The table below lists the density, net spin moment per atom and mean nearest-neighbour distance of 15 crystals of space group Cmmm that contain nickel, which I calculated with PBE in the unnamed code.

\begin{tabular}{lrrr}
\hline
crystal & density (g/cm³) & net moment per atom (μB) & mean nearest-neighbour distance (Å) \\
\hline
SrCa2Ni3O6 & 5.0 & 0.11 & 2.0590 \\
Ba2YNi4O8 & 6.0 & 0.12 & 2.0372 \\
NiCuF4 & 4.7 & 0.17 & 2.0127 \\
CoNiF4 & 4.6 & 0.17 & 2.0281 \\
Co3Ni2Ru5 & 10.8 & 0.37 & 2.5808 \\
FeNiF4 & 4.4 & 0.38 & 2.0099 \\
FeNiCl4 & 3.5 & 0.39 & 2.3965 \\
FeNiH4 & 5.0 & 0.40 & 1.6631 \\
CoNi3O4 & 6.5 & 1.07 & 2.1026 \\
MnFe2Ni9 & 8.6 & 1.23 & 2.4948 \\
Fe4Ni3Pt & 10.2 & 1.63 & 2.5223 \\
FeNi & 8.4 & 1.64 & 2.5092 \\
Fe5Co3Ni2 & 8.3 & 2.01 & 2.4567 \\
Fe3Co2Ni & 8.2 & 2.10 & 2.4605 \\
Fe7Co5Ni2 & 8.3 & 2.11 & 2.4575 \\
\hline
\end{tabular}

Crystals with a larger mean nearest-neighbour distance mostly had a higher density as well. One exception was FeNiCl4: its mean nearest-neighbour distance was larger than that of FeNiH4 (2.3965 Å against 1.6631 Å), yet its density was lower (3.5 g/cm³ against 5.0 g/cm³). The mean nearest-neighbour distance ranged from 1.6631 Å for FeNiH4 up to 2.5808 Å for Co3Ni2Ru5.